Table of ionisation energy and band gap for single layers

The table lists the ionisation energy and band gap of 10 single layers, calculated with PBE+D3 in CP2K 2026.2. The structures were relaxed beforehand with PBEsol.

```
crystal	ionisation energy (eV)	band gap (eV)
CaMgCl4	8.534	5.74
GaS	6.374	2.58
MgZnCl4	8.018	4.96
In2Se3	6.248	0.47
MgHgCl4	7.719	2.89
MgCdCl4	8.141	4.45
Sb2Se3	5.531	0.55
GaSe	5.903	2.10
MgCuCl4	6.888	0.92
Bi2Se3	6.035	0.87
```

The ionisation energy mostly rises with the band gap: a larger band gap tends to mean a higher ionisation energy. GaSe and In2Se3 run against this: GaSe has the larger band gap (2.10 eV against 0.47 eV), yet its ionisation energy is lower (5.903 eV against 6.248 eV). The mean band gap is 1.00 eV among the 4 crystals that contain selenium and 3.59 eV among the rest.